**Calculated ionisation energy, electron affinity and band gap for films with (001) faces**

The table below lists the ionisation energy, electron affinity and band gap of 6 films with (001) faces, calculated with LDA in the unnamed plane-wave code.

```
crystal      crystal structure             film  ionisation energy (eV)  electron affinity (eV)  band gap (eV)
ZnBi(001)                 Pbca            4.1 Å                   4.261                     3.7            0.5
Si3Ge2(001)               C2/m  5.4 Å, H-capped                   5.277                     3.3            2.0
SiO2(001)               rutile            9.4 Å                   6.845                     4.3            2.6
TiO2(001)               rutile            5.8 Å                   7.100                     4.3            2.8
CaMoO4(001)             I4_1/a           11.1 Å                   7.635                     4.3            3.3
LaYO3(001)                C2/m           22.9 Å                   5.326                     1.7            3.6
```

There was a general trend in the table for the ionisation energy to be higher when the band gap was larger. LaYO3(001) and TiO2(001) went against the tendency. The band gap was larger for LaYO3(001) (3.6 eV) than for TiO2(001) (2.8 eV), while the ionisation energy of LaYO3(001) (5.326 eV) was lower than that of TiO2(001) (7.100 eV). The band gap ranged from 0.5 eV for ZnBi(001) to 3.6 eV for LaYO3(001).